Calculated here with PBEsol in VASP 6.6.1: formation energies of 10 crystals that contain germanium, one row per crystal. The mean atomic mass follows from the formula alone and is not an output of the runs.

```
crystal         structure  formation energy (eV/atom)  mean atomic mass (u)
CrCd2Ge2             Imm2                        0.40                 84.42
W5Si2Ge              Ima2                       -0.11                131.00
ScGe2Sb3Se8          C222                       -0.41                 84.80
CaAuGe              P-62m                       -0.63                103.23
Cu3Ge          Cu3Au type                       -0.02                 65.82
Ni4PtGe             P-6m2                       -0.13                 83.75
GeB4                   Cm                        0.23                 23.17
TiNiMo2Ge8             Pm                       -0.22                 73.29
NiGeC        half-Heusler                        1.02                 47.78
SiGe5C2             P-42m                        0.51                 51.91
```

As a rule, though with exceptions, the mean atomic mass is lower in crystals whose formation energy is higher. Not every pair follows the tendency. The formation energy of CrCd2Ge2 is higher than that of Cu3Ge (0.40 eV/atom versus -0.02 eV/atom), while its mean atomic mass of 84.42 u is higher than the 65.82 u of Cu3Ge. A further pair goes against the trend as well. Compared with ScGe2Sb3Se8, W5Si2Ge has the higher formation energy, -0.11 eV/atom against -0.41 eV/atom, but its mean atomic mass, at 131.00 u, is higher than the 84.80 u of ScGe2Sb3Se8. Range of formation energy: from -0.63 eV/atom for CaAuGe up to 1.02 eV/atom for NiGeC.